For this report, the effective hole mass, volume per atom and effective electron mass of 14 crystals that contain mercury were calculated with PBEsol+D3(BJ) using SIESTA 5.4.2, and the results are collected in the following table. Unlike the other columns, the mean atomic mass was not calculated but taken from the formula of each crystal.

| crystal | structure | hole mass (mₑ) | volume per atom (Å³) | mean atomic mass (u) | electron mass (mₑ) |
|---|---|---|---|---|---|
| MgHgS2 | P-4m2 | 0.372 | 23.7 | 72 | 0.16 |
| Mg3BeHg3S7 | R3m | 0.361 | 22.2 | 65 | 0.14 |
| Mg2Hg2SeS3 | Fmm2 | 0.331 | 24.5 | 78 | 0.14 |
| Zn2CdHgS4 | P3m1 | 0.453 | 21.9 | 72 | 0.12 |
| Mg2Hg2Se3S | Fmm2 | 0.252 | 26.3 | 90 | 0.10 |
| Mg2HgTe2Se | I-4m2 | 0.260 | 30.8 | 97 | 0.10 |
| Zn2HgSeS2 | Cm | 0.234 | 21.3 | 79 | 0.10 |
| Zn3HgSe2S2 | Pmm2 | 0.236 | 22.0 | 77 | 0.10 |
| ZnHgS2 | Cm | 0.264 | 21.8 | 83 | 0.09 |
| MgHgSe2 | P-4m2 | 0.219 | 27.3 | 96 | 0.09 |
| Mg3BeHg3Te7 | R3m | 0.190 | 31.6 | 113 | 0.07 |
| Cd3HgSe2S2 | Pmm2 | 0.164 | 26.1 | 95 | 0.05 |
| Zn2HgTe2Se | I-4m2 | 0.093 | 28.0 | 111 | 0.04 |
| Cd4HgSe5 | I-4m2 | 0.096 | 28.1 | 105 | 0.03 |

In most cases, the crystals with a larger effective hole mass are also the ones whose effective electron mass is larger, so the two properties tend to rise together. When ZnHgS2 and Zn2HgSeS2 are compared, the tendency is reversed: ZnHgS2 has the larger effective hole mass, 0.264 mₑ against 0.234 mₑ, yet its effective electron mass is smaller, 0.09 mₑ against 0.10 mₑ. Among the 9 crystals that contain sulfur, the effective electron mass averages 0.11 mₑ, whereas the other crystals average 0.07 mₑ. The effective electron mass ranges from 0.03 mₑ for Cd4HgSe5, which has the smallest effective electron mass, up to 0.16 mₑ for MgHgS2, which has the largest effective electron mass.